### Work function and density of states near the Fermi level for a set of films that contain vanadium

Using VASP with LDA, I obtained work function and density of states near the Fermi level for 12 films that contain vanadium. These are listed in the table. The geometries had been relaxed with PBE before I ran these calculations.

| crystal | crystal structure | film | work function (eV) | DOS within 0.2 eV of the Fermi level (states/eV per atom) |
|---|---|---|---|---|
| VNiF(11-20) | R3m | 3.9 Å | 4.45 | 1.33 |
| VPt3(111) | Cu3Au type | 9.0 Å | 5.60 | 1.26 |
| VPt2(010) | Immm | 7.6 Å | 5.12 | 1.15 |
| V3W2(110) | – | 11 Å, W at the surface | 5.29 | 1.09 |
| VSi2(0001) | P6_422 | 6.4 Å | 4.44 | 1.08 |
| ZrVSi(100) | P4/nmm | 9.2 Å | 4.13 | 0.90 |
| V2Cr3B5(001) | – | 7 Å, V at the surface | 4.57 | 0.83 |
| V2WGe6(001) | C222 | 19.9 Å | 4.64 | 0.73 |
| TiVSi4(110) | F222 | 8.1 Å | 4.38 | 0.69 |
| Ta2VC3(001) | Immm | 18.6 Å | 4.41 | 0.54 |
| V2BC(110) | P4/mmm | 8.4 Å | 4.90 | 0.45 |
| TiVO4(010) | Cmmm | 13.2 Å | 5.70 | 0.42 |

Of all the crystals, VNiF(11-20) has the highest density of states near the Fermi level, at 1.33 states/eV per atom, and TiVO4(010) has the lowest, at 0.42 states/eV per atom. The work function and the density of states near the Fermi level do not appear to be related in any clear way here. I obtain almost equal work functions for VSi2(0001) and TiVSi4(110), 4.44 eV and 4.38 eV, yet a density of states near the Fermi level of 1.08 states/eV per atom for VSi2(0001) and 0.69 states/eV per atom for TiVSi4(110).